The table below lists the calculated density and lattice parameter a of 9 crystals of space group Fmmm that contain sulfur, obtained with PET-OMat-S in UPET. The mean atomic mass is not a calculated result but follows directly from the chemical formula.

```
crystal,density (g/cm³),mean atomic mass (u),a (Å)
Al2TeS,3.473,53,6.324
Ga2TeS,4.786,75,6.517
GaInTeS,5.057,86,6.982
Rb2Pt3S4,6.142,98,6.487
Pd3PtS4,6.930,80,7.078
SnPb3TeSe2S,7.300,132,8.756
Pb4Te2SeS,7.764,149,8.930
Pb2TeS,8.000,144,7.831
PdPt3S4,8.912,102,7.061
```

The lattice parameter a and the mean atomic mass tend to rise together, with a larger lattice parameter a generally accompanied by a higher mean atomic mass. Pd3PtS4 does not fit this tendency: its lattice parameter a is larger than that of Rb2Pt3S4 (7.078 Å against 6.487 Å), yet its mean atomic mass is lower (80 u against 98 u). Taken as a group, the 3 crystals that contain lead show a mean lattice parameter a of 8.506 Å. For the remaining crystals the mean is 6.742 Å. The largest lattice parameter a in the table belongs to Pb4Te2SeS (8.930 Å), and the smallest to Al2TeS (6.324 Å).